Computed minimum direct gap and elastic constant C44 of crystals that contain gallium

The values of minimum direct gap and elastic constant C44 below were calculated, not measured. They cover 9 crystals that contain gallium and were obtained with LDA in CP2K 2026.2.

```
crystal,structure,minimum direct gap (eV),C44 (GPa)
Al3GaO6,R3,5.039,130
AlGaInP3,P3m1,1.016,39
Al2Ga2Sb3As,R3m,0.377,31
Al2GaAs3,P3m1,1.135,39
GaB3P2N2,P-6m2,0.572,9
AlGaInAs3,P3m1,0.164,33
GaN,rock salt,2.996,223
AlGa2P3,I-4m2,1.644,68
Ga3InS4,P3m1,1.187,11
```

- For the minimum direct gap, AlGaInAs3 marks the low end of the table and Al3GaO6 the high end.
- As a tendency, a higher elastic constant C44 goes with a larger minimum direct gap.
- One exception involves AlGaInP3 and Ga3InS4. Of the two, AlGaInP3 has the higher elastic constant C44, 39 GPa to 11 GPa. Its minimum direct gap, at 1.016 eV, is smaller than the 1.187 eV of Ga3InS4.
- Averaged over the 3 crystals that contain arsenic, the minimum direct gap is 0.559 eV. The remaining crystals give 2.076 eV.